The Poisson's ratio, minimum optical phonon frequency, longitudinal speed of sound and Young's modulus listed here for 13 crystals that contain iron are calculated values. We obtained them with PET-OMat-S in UPET 0.3.1.

```
crystal           Poisson's ratio  min. optical phonon at Γ (cm⁻¹)  longitudinal speed of sound (km/s)  Young's modulus (GPa)
Fe2Co7Pd (P3m1)            0.3386                            29.80                                 4.9                    142
FeNiPt2 (P3m1)             0.3514                            45.35                                 4.4                    185
LaGa5Fe (P4/mmm)           0.2221                            53.33                                 4.5                    122
Fe2CoNi2 (R3m)             0.3360                            66.64                                 5.3                    162
Fe7Ni (Pmmm)               0.2839                            96.03                                 5.4                    183
ScTaFeCo (P4mm)            0.2891                           115.39                                 5.0                    181
TaVFe2 (P4/mmm)            0.3417                           117.72                                 5.3                    201
FePd (WC type)             0.3344                           126.09                                 5.0                    160
MnFeNi5Pd (Pmm2)           0.2777                           130.61                                 5.6                    220
MnFe2Ni (P4mm)             0.1156                           153.03                                 4.9                    204
FeRuSi4 (P4/mmm)           0.2621                           157.57                                 7.3                    239
Fe2N3 (P-3m1)              0.3452                           162.92                                 8.2                    271
ZrInFeCo (F-43m)           0.2537                           190.00                                 5.4                    210
```

Across the table, a higher minimum optical phonon frequency tends to go with a higher Young's modulus. Compare FePd with FeNiPt2. Although FePd has the higher minimum optical phonon frequency (126.09 cm⁻¹, against 45.35 cm⁻¹), its Young's modulus of 160 GPa is lower than the 185 GPa of FeNiPt2. Compare ZrInFeCo with FeRuSi4 as well: ZrInFeCo has the higher minimum optical phonon frequency of the two, 190.00 cm⁻¹ against 157.57 cm⁻¹, and still its Young's modulus, 210 GPa, is lower than the 239 GPa found for FeRuSi4. ZrInFeCo has the highest minimum optical phonon frequency in the table, at 190.00 cm⁻¹. The lowest minimum optical phonon frequency belongs to Fe2Co7Pd, at 29.80 cm⁻¹.